### Minimum direct gap, mean nearest-neighbour distance and effective electron mass for a set of crystals that contain titanium

Using SIESTA with WC, we calculated the minimum direct gap, mean nearest-neighbour distance and effective electron mass of 8 crystals that contain titanium. Here are the numbers.

<table>
<tr><th>crystal</th><th>structure</th><th>minimum direct gap (eV)</th><th>mean nearest-neighbour distance (Å)</th><th>electron mass (mₑ)</th></tr>
<tr><td>Ba2ZrTiO6</td><td>Amm2</td><td>2.30</td><td>2.1783</td><td>0.57</td></tr>
<tr><td>Zr2TiGeO8</td><td>I-4</td><td>3.37</td><td>1.8806</td><td>2.20</td></tr>
<tr><td>NaTi2BiO6</td><td>P4/mmm</td><td>2.29</td><td>2.0799</td><td>0.66</td></tr>
<tr><td>Ba2TiPbO6</td><td>P4/mmm</td><td>0.87</td><td>2.1838</td><td>0.27</td></tr>
<tr><td>Ba3Ti2PbO9</td><td>Cmmm</td><td>1.55</td><td>2.1449</td><td>0.47</td></tr>
<tr><td>BaSrTi2O6</td><td>Cm</td><td>2.25</td><td>2.0666</td><td>0.68</td></tr>
<tr><td>HfTiO4</td><td>P2_1/c</td><td>2.12</td><td>1.9689</td><td>0.95</td></tr>
<tr><td>NaLuTi2O6</td><td>Amm2</td><td>2.79</td><td>1.9723</td><td>1.45</td></tr>
</table>

Looking at the mean nearest-neighbour distance, Ba2TiPbO6 comes out on top with 2.1838 Å, and Zr2TiGeO8 comes last with 1.8806 Å. There is a tendency for a larger mean nearest-neighbour distance to come with a smaller effective electron mass, with some exceptions. For Ba2ZrTiO6 against Ba3Ti2PbO9 it works the other way: the larger mean nearest-neighbour distance belongs to Ba2ZrTiO6 (2.1783 Å against 2.1449 Å), but the effective electron mass of Ba2ZrTiO6 is larger (0.57 mₑ against 0.47 mₑ).